The table lists maximum zone-centre phonon frequency without LO shift, minimum optical phonon frequency and lattice parameter a for 14 crystals of space group P4mm that contain nitrogen, calculated with PET-OMAD-S in UPET.

| crystal | max. phonon at Γ, no LO shift (cm⁻¹) | min. optical phonon at Γ (cm⁻¹) | a (Å) |
|---|---|---|---|
| Hf2TiMoN4 | 629.49 | -56 | 3.11 |
| ScAlIn2N4 | 728.60 | -155 | 3.17 |
| Zr2HgN2 | 559.90 | -38 | 4.24 |
| Hf3TiCN3 | 638.49 | 104 | 3.16 |
| Y2ScGaN4 | 735.07 | -214 | 3.33 |
| Ti2HgN2 | 657.11 | -30 | 3.86 |
| Y2ScAlN4 | 783.62 | -254 | 3.30 |
| Y3In2BN6 | 1086.44 | -487 | 3.44 |
| Li2PbBiN | 570.69 | -82 | 3.34 |
| Hf2HgN2 | 611.15 | -34 | 4.21 |
| Sc2GaIn3N6 | 691.67 | -117 | 3.21 |
| Y2ScInN4 | 614.12 | 84 | 3.35 |
| Hf3WCN3 | 624.52 | 67 | 3.17 |
| TaMo2SbN2 | 560.49 | 83 | 3.12 |

Within these crystals, minimum optical phonon frequency says little about lattice parameter a. A minus sign in the phonon frequency column denotes an imaginary frequency, which indicates that the structure is not stable in its current form.